## Calculated density of states near the Fermi level, Drude plasma energy and Grüneisen parameter of crystals of space group P-3m1 that contain carbon

Below are the density of states near the Fermi level, Drude plasma energy and Grüneisen parameter of 10 crystals of space group P-3m1 that contain carbon. None of these numbers comes from experiment. They were all calculated in VASP at the PBEsol level.

| crystal | DOS within 0.2 eV of the Fermi level (states/eV per atom) | Drude plasma energy (eV) | Grüneisen parameter at 300 K |
|---|---|---|---|
| ZrHf2C3 | 0.1 | 3.388 | 1.567 |
| Hf2TiC3 | 0.1 | 3.581 | 1.595 |
| Hf2TiC2N | 0.2 | 5.170 | 1.622 |
| Hf2TaC3 | 0.2 | 5.166 | 1.694 |
| Hf2TaC2N | 0.2 | 5.866 | 1.697 |
| HfTaC2 | 0.3 | 4.989 | 1.717 |
| Ti2TaC2N | 0.4 | 6.307 | 1.796 |
| VMoC2 | 0.7 | 5.044 | 1.812 |
| WMoC2 | 0.3 | 4.214 | 1.825 |
| TaMoC2 | 0.6 | 4.984 | 1.953 |

Which crystal has the largest Grüneisen parameter? It is TaMoC2, at 1.953. The smallest belongs to ZrHf2C3, at 1.567. A rough rule holds in this set. A higher density of states near the Fermi level tends to come with a larger Grüneisen parameter. Treat it as a tendency only.

Here is a case that breaks the rule. Ti2TaC2N has a density of states near the Fermi level of 0.4 states/eV per atom, WMoC2 one of 0.3 states/eV per atom. So the density of states near the Fermi level is higher for Ti2TaC2N. Its Grüneisen parameter is 1.796, though, and that is smaller than 1.825 for WMoC2. Now group the crystals. Take the 6 that contain hafnium. Their Grüneisen parameter averages 1.649. For the rest, the average is 1.847.

Not all of these crystals may be possible to make. Calculations of this kind do not show it, and some exist only on paper.